# Gap between filled and empty levels and maximum atomic spin moment for a set of point defects in crystals that contain oxygen

The following table gives gap between filled and empty levels and maximum atomic spin moment for each of 9 point defects in crystals that contain oxygen, as calculated at the WC level in SIESTA. These calculations start from structures that had previously been relaxed with HSE06.

| crystal | crystal structure | defect | gap between filled and empty levels (eV) | max. spin moment of an atom (μB) |
|---|---|---|---|---|
| MgMoO4 | C2/m | Ta-doped, cell of 24 atoms | 0.00 | 0.36 |
| Ba2SnO4 | I4/mmm | Bi-doped, cell of 35 atoms | 0.00 | 0.20 |
| ScV2AgO7 | C2 | W-doped, cell of 33 atoms | 0.03 | 0.74 |
| LiO | P6_3/mmc | close pair of Co dopants, cell of 72 atoms | 0.16 | 1.70 |
| Al2O3 | R-3c | Nb-doped, cell of 70 atoms | 0.23 | 1.47 |
| BaO | NiAs type | As-doped, cell of 48 atoms | 0.25 | 0.58 |
| Sc2Ge2O7 | C2/m | In-doped, cell of 33 atoms | 0.43 | 0.64 |
| SiO2 | I-42d | Br-doped, cell of 24 atoms | 0.84 | 0.31 |
| ZrSiO4 | I4_1/amd | C-doped, cell of 36 atoms | 0.98 | 1.16 |

Comparing the maximum atomic spin moment with the gap between filled and empty levels across the table reveals no consistent pattern. Of all entries, Bi-doped Ba2SnO4 shows the smallest maximum atomic spin moment, 0.20 μB, and LiO (close pair of Co dopants) the largest, 1.70 μB.